The 11 crystals of the NiAs type in this table are compared by Debye temperature, mean nearest-neighbour distance, bulk modulus and shear modulus. The calculations used r2SCAN and were run in GPAW.

| crystal | elastic Debye temperature (K) | mean nearest-neighbour distance (Å) | bulk modulus (GPa) | shear modulus (GPa) |
|---|---|---|---|---|
| AlN | 1121.9 | 2.04 | 261.67 | 194.5 |
| TaC | 538.8 | 2.27 | 304.94 | 187.7 |
| HfC | 486.5 | 2.37 | 224.90 | 145.3 |
| AlP | 561.8 | 2.52 | 113.38 | 54.6 |
| NbS | 527.7 | 2.57 | 187.45 | 105.6 |
| SiGe | 342.0 | 2.61 | 81.78 | 33.7 |
| TaAs | 372.8 | 2.62 | 181.34 | 104.1 |
| GaAs | 226.0 | 2.68 | 82.29 | 20.3 |
| LiBr | 265.0 | 2.75 | 28.39 | 16.9 |
| PdTe | 175.3 | 2.81 | 104.98 | 18.8 |
| GeSn | 206.0 | 2.89 | 59.12 | 20.9 |

There is a general tendency for the mean nearest-neighbour distance to be smaller where the Debye temperature is higher. AlP and TaC run against this tendency. Although the Debye temperature of AlP is higher, 561.8 K as against 538.8 K, its mean nearest-neighbour distance (2.52 Å) is larger than that of TaC (2.27 Å).